The Debye temperature, density, effective hole mass and elastic constant C12 of crystals that contain iodine compared

Here we look at 9 crystals that contain iodine. Their Debye temperature, density, effective hole mass and elastic constant C12, given in the table, come from calculations with PBEsol carried out in VASP.

\begin{tabular}{lrrrrr}
\hline
crystal & structure & elastic Debye temperature (K) & density (g/cm³) & hole mass (mₑ) & C12 (GPa) \\
\hline
K3Mo2IO7 & P6\_3/mmc & 189.96 & 3.602 & 5.5 & 16.88 \\
KSr2AsI2 & P-6m2 & 179.84 & 4.061 & 1.1 & 18.74 \\
RbI & rock salt & 110.03 & 3.626 & 1.1 & 2.93 \\
KNaI2 & R-3m & 144.03 & 3.483 & 0.9 & 8.59 \\
PbIF & P4/nmm & 143.02 & 7.486 & 0.8 & 22.35 \\
Li4PbSe2I2 & P4/mmm & 176.19 & 4.426 & 0.8 & 22.20 \\
LiI & rock salt & 209.12 & 4.323 & 0.8 & 12.70 \\
Ca3AsI3 & Pm-3m & 229.31 & 4.117 & 0.3 & 10.14 \\
LiAuI2 & R3m & 106.26 & 5.961 & 0.2 & 28.12 \\
\hline
\end{tabular}

The density and the effective hole mass tend to move in opposite directions: where the density is higher, the effective hole mass is usually smaller. A case that runs against it is PbIF, whose density of 7.486 g/cm³ exceeds the 4.117 g/cm³ of Ca3AsI3, while its effective hole mass of 0.8 mₑ is larger than the value for Ca3AsI3, 0.3 mₑ. Whether every crystal in the list can be made is not something these calculations reveal, and some of them exist only on paper.